## Computed degree of spin polarisation near the Fermi level, density of states near the Fermi level and maximum atomic spin moment for crystals that contain germanium

Listed below are 9 crystals that contain germanium together with their degree of spin polarisation near the Fermi level, density of states near the Fermi level and maximum atomic spin moment. These values were obtained from calculations with LDA performed in GPAW. The crystal structures had been relaxed beforehand with rev-vdW-DF2. Unlike the other columns, the mean atomic mass was derived from the formula of each crystal rather than calculated.

```
crystal      structure  mean atomic mass (u)  degree of spin polarisation (%)  DOS within 0.2 eV of the Fermi level (states/eV per atom)  max. spin moment of an atom (μB)
MnGeSeS             Pm                  59.6                              5.5                                                      0.315                               4.1
Mn2Ge2TeSe3         Pm                  77.5                             10.6                                                      0.346                               4.1
V2Ge2O5          P-3m1                  36.3                             58.4                                                      0.447                               1.1
Mn2Ge2O5         P-3m1                  37.2                             68.2                                                      0.461                               2.6
MnIn2GeTe5        P3m1                 110.6                              6.8                                                      0.462                               3.7
MnGa2GeTe5        P3m1                 100.6                             13.1                                                      0.503                               3.3
Mo2GePbTe6          R3                 123.7                             56.4                                                      0.584                               1.6
Ni2Ge2O5         P-3m1                  38.1                             26.2                                                      0.734                               0.8
VGe2Bi             R3m                 101.3                             16.8                                                      0.802                               1.0
```

In most cases, a larger maximum atomic spin moment was accompanied by a lower density of states near the Fermi level. This did not hold for MnGa2GeTe5 and V2Ge2O5. The maximum atomic spin moment of MnGa2GeTe5, 3.3 μB, exceeded that of V2Ge2O5, 1.1 μB, but the density of states near the Fermi level of MnGa2GeTe5 was higher, at 0.503 states/eV per atom against 0.447 states/eV per atom. A mean maximum atomic spin moment of 3.6 μB was found for the 5 crystals that contain manganese, and one of 1.1 μB for the rest.